This table holds the band gap, electron affinity and ionisation energy of 10 films that contain gallium. The numbers come from HSE06@PBE calculations run in GPAW 26.7.0. The crystal structures were relaxed beforehand with another method, PBEsol.

```
crystal           crystal structure                   film  band gap (eV)  electron affinity (eV)  ionisation energy (eV)
AlGa2P3(100)                  I-4m2                  3.9 Å          2.807                     3.4                    6.22
Al2GaAs3(11-20)                P3m1                  4.0 Å          2.468                     3.4                    5.89
Al2GaInP4(11-20)               P3m1                  7.8 Å          2.549                     3.5                    6.05
AlGaSe3(010)                     Cm                  3.8 Å          1.811                     3.9                    5.75
Al3Ga2InAs6(010)                 Cm                 12.2 Å          1.538                     4.0                    5.51
GaAlP2(11-20)                     –  8 Å, P at the surface          2.009                     4.0                    6.03
Al2GaP3(100)                   Imm2                  7.7 Å          2.093                     4.0                    6.12
Ga2AsP(110)                   I-42d                  9.8 Å          1.440                     4.1                    5.50
Ga3NO3(0001)                 P6_3/m                  4.7 Å          2.134                     4.3                    6.45
Al2Ga3As5(010)                   Cm                  6.0 Å          0.853                     4.7                    5.53
```

Compare the electron affinity and band gap columns. Mostly, where the electron affinity is larger, the band gap is smaller. The trend is not strict. For Ga3NO3(0001) the electron affinity is 4.3 eV, for AlGaSe3(010) it is 3.9 eV. So Ga3NO3(0001) has the larger electron affinity. But the band gap of Ga3NO3(0001) (2.134 eV) is larger than that of AlGaSe3(010) (1.811 eV).